Crystals of four elements: minimum direct gaps

VASP calculations with r2SCAN+rVV10 gave the minimum direct gaps of the 9 crystals of four elements in the table. The calculations use structures relaxed previously with PBEsol. The mean atomic mass is given by the formula rather than calculated.

| crystal | minimum direct gap (eV) | mean atomic mass (u) |
|---|---|---|
| Ba2TaGaN4 (P4mm) | 1.067 | 72.67 |
| BaAlGeH (P3m1) | 1.431 | 59.49 |
| ZrHf2TiO8 (C2/m) | 2.321 | 52.01 |
| Lu2ScAlO6 (I4/m) | 4.128 | 51.79 |
| SrLaGaO4 (I4mm) | 3.995 | 51.46 |
| YSc2In2N5 (Immm) | 1.629 | 47.85 |
| La3ScAl2O9 (Cmmm) | 3.722 | 43.98 |
| Na2TaNbO6 (P4/mmm) | 2.476 | 41.58 |
| SrZnH2F2 (Cmmm) | 1.234 | 32.17 |

A plot of minimum direct gap against mean atomic mass for these crystals would show scatter rather than a trend. ZrHf2TiO8 and SrLaGaO4 have nearly the same mean atomic mass (52.01 u and 51.46 u) but clearly different minimum direct gaps (2.321 eV and 3.995 eV).

These results say nothing about whether every crystal listed can be made. Some have only been proposed on paper.